Results for point defects in crystals that contain indium: defect formation energy and gap between filled and empty levels

Listed here are the defect formation energy and gap between filled and empty levels of 9 point defects in crystals that contain indium. Each value was computed with PBE+D3(BJ) in VASP 6.6.1.

| crystal | crystal structure | defect | defect formation energy (eV) | gap between filled and empty levels (eV) |
|---|---|---|---|---|
| InSe | P6_3/mmc | O interstitial, −4.5% biaxial strain in the (0001) plane, cell of 33 atoms | -0.219 | 0.88 |
| Ga3InSe2S2 | P3m1 | Se vacancy (next to 3 In), cell of 31 atoms | 1.456 | 0.67 |
| In4TeSe2S | P3m1 | Se-on-S antisite (site 1 of 2), cell of 48 atoms | 0.132 | 0.20 |
| Ga2In2TeSe3 | P3m1 | Se-on-Te antisite, cell of 32 atoms | -0.685 | 0.13 |
| In2TeSe | R3m | Se-on-Te antisite, cell of 28 atoms | -0.472 | 0.09 |
| Ga3InSe4 | P3m1 | In interstitial, cell of 33 atoms | 1.962 | 0.00 |
| GaIn3Te4 | P3m1 | In vacancy (site 1 of 3), cell of 31 atoms | 2.020 | 0.00 |
| Ga3InTeSe3 | P3m1 | Ga vacancy (site 3 of 3), +2% biaxial strain in the (0001) plane, cell of 31 atoms | 2.545 | 0.00 |
| GaInSe2 | P-6m2 | In vacancy, cell of 31 atoms | 2.546 | 0.00 |

Most pairs of crystals follow one pattern. The one with the larger gap between filled and empty levels has the lower defect formation energy. The Se vacancy in Ga3InSe2S2 and the Se-on-Te antisite in In2TeSe go against this. The gap between filled and empty levels of the Se vacancy in Ga3InSe2S2 is larger, 0.67 eV against 0.09 eV. Yet its defect formation energy is higher, 1.456 eV against -0.472 eV. The mean gap between filled and empty levels is 0.08 eV for the 5 crystals that contain tellurium and 0.39 eV for the rest.